For 11 crystals of three elements, effective hole mass and band gap were calculated with GLLB-SC in GPAW 26.7.0 and are tabulated below. Geometries come from an earlier relaxation with PBEsol.

```
crystal   structure  hole mass (mₑ)  band gap (eV)
Ru3OsP8        C2/m            0.31           0.84
BeSiAs2       I-42d            0.24           1.72
TiSnS4          I-4            0.88           1.96
Zn5Te4Se        I-4            0.23           2.07
CdPbSe2         R3m            0.64           2.15
Ga5InN6          Cm            0.58           2.36
MgZn2O3       I-4m2            0.89           3.47
Mg5Te4Se        I-4            0.55           4.49
Mg3CdS4       P-43m            0.71           4.90
CaMgO2         R-3m            1.31           8.01
SrMgF4         R-3m            2.07          11.42
```

Among these crystals, SrMgF4 shows the largest band gap and Ru3OsP8 the smallest, with 11.42 eV and 0.84 eV. Effective hole mass and band gap tend to increase together across the table. Counter to this, the band gap of TiSnS4 (1.96 eV) is smaller than that of Mg5Te4Se (4.49 eV), although TiSnS4 has the larger effective hole mass (0.88 mₑ against 0.55 mₑ). Crystals that contain magnesium (5 in total) average 6.46 eV in band gap, the others 1.85 eV.